Entries: 19 films that contain aluminium. For each, ionisation energy, electron affinity and band gap as calculated with HSE06@PBE (GPAW). Structures relaxed beforehand with PBEsol.

```json
[
  {"crystal": "AlGaInAs3(110)", "crystal structure": "C222_1", "film": "11.0 Å", "ionisation energy (eV)": 4.79, "electron affinity (eV)": 4.07, "band gap (eV)": 0.724},
  {"crystal": "Al2GaAs2P(100)", "crystal structure": "Imm2", "film": "5.9 Å", "ionisation energy (eV)": 5.73, "electron affinity (eV)": 4.84, "band gap (eV)": 0.895},
  {"crystal": "Al2In3As2P3(010)", "crystal structure": "Cm", "film": "6.1 Å", "ionisation energy (eV)": 5.65, "electron affinity (eV)": 4.53, "band gap (eV)": 1.117},
  {"crystal": "AlGaAg2As2I2(100)", "crystal structure": "C2", "film": "15.3 Å", "ionisation energy (eV)": 5.23, "electron affinity (eV)": 4.10, "band gap (eV)": 1.124},
  {"crystal": "AlGaInP3(010)", "crystal structure": "Cm", "film": "5.9 Å", "ionisation energy (eV)": 5.90, "electron affinity (eV)": 4.70, "band gap (eV)": 1.201},
  {"crystal": "AlIn2N3(010)", "crystal structure": "Imm2", "film": "5.1 Å", "ionisation energy (eV)": 5.47, "electron affinity (eV)": 4.24, "band gap (eV)": 1.227},
  {"crystal": "AlIn2Sb3(11-20)", "crystal structure": "P3m1", "film": "9.1 Å", "ionisation energy (eV)": 4.96, "electron affinity (eV)": 3.70, "band gap (eV)": 1.264},
  {"crystal": "AlGa2As3(010)", "crystal structure": "Imm2", "film": "12.1 Å", "ionisation energy (eV)": 5.47, "electron affinity (eV)": 3.97, "band gap (eV)": 1.504},
  {"crystal": "Al2Ga2P3Cl3(100)", "crystal structure": "–", "film": "10 Å, P at the surface", "ionisation energy (eV)": 5.96, "electron affinity (eV)": 3.89, "band gap (eV)": 2.067},
  {"crystal": "Al2In2BAs5(010)", "crystal structure": "Cm", "film": "4.0 Å", "ionisation energy (eV)": 5.79, "electron affinity (eV)": 3.58, "band gap (eV)": 2.212},
  {"crystal": "Al2SbAs(11-20)", "crystal structure": "P3m1", "film": "4.2 Å", "ionisation energy (eV)": 5.82, "electron affinity (eV)": 3.49, "band gap (eV)": 2.334},
  {"crystal": "Al3SbAs2(11-20)", "crystal structure": "P3m1", "film": "4.1 Å", "ionisation energy (eV)": 5.82, "electron affinity (eV)": 3.42, "band gap (eV)": 2.400},
  {"crystal": "Al5Ga3In2N10(11-20)", "crystal structure": "–", "film": "8 Å, In at the surface", "ionisation energy (eV)": 6.02, "electron affinity (eV)": 3.55, "band gap (eV)": 2.461},
  {"crystal": "AlP(10-10)", "crystal structure": "wurtzite", "film": "6.7 Å", "ionisation energy (eV)": 6.24, "electron affinity (eV)": 3.65, "band gap (eV)": 2.592},
  {"crystal": "Al5As3P2(100)", "crystal structure": "Imm2", "film": "4.0 Å", "ionisation energy (eV)": 6.24, "electron affinity (eV)": 3.47, "band gap (eV)": 2.773},
  {"crystal": "Al5As2P3(100)", "crystal structure": "Imm2", "film": "3.9 Å", "ionisation energy (eV)": 6.35, "electron affinity (eV)": 3.48, "band gap (eV)": 2.864},
  {"crystal": "Al3AsP2(11-20)", "crystal structure": "P3m1", "film": "3.9 Å", "ionisation energy (eV)": 6.35, "electron affinity (eV)": 3.45, "band gap (eV)": 2.901},
  {"crystal": "AlGaIn2O6(11-20)", "crystal structure": "R-3", "film": "5.3 Å", "ionisation energy (eV)": 7.63, "electron affinity (eV)": 4.53, "band gap (eV)": 3.097},
  {"crystal": "NaLiAl2O4(010)", "crystal structure": "C2/m", "film": "7.1 Å", "ionisation energy (eV)": 6.61, "electron affinity (eV)": 1.84, "band gap (eV)": 4.766}
]
```

NaLiAl2O4(010) has the largest band gap in the table, 4.766 eV. AlGaInAs3(110) has the smallest, 0.724 eV. Crystals with a larger band gap mostly have a higher ionisation energy as well. AlIn2Sb3(11-20) and Al2GaAs2P(100) go against the trend. Band gap: 1.264 eV and 0.895 eV. Ionisation energy: 4.96 eV and 5.73 eV, so the ionisation energy of AlIn2Sb3(11-20) is lower.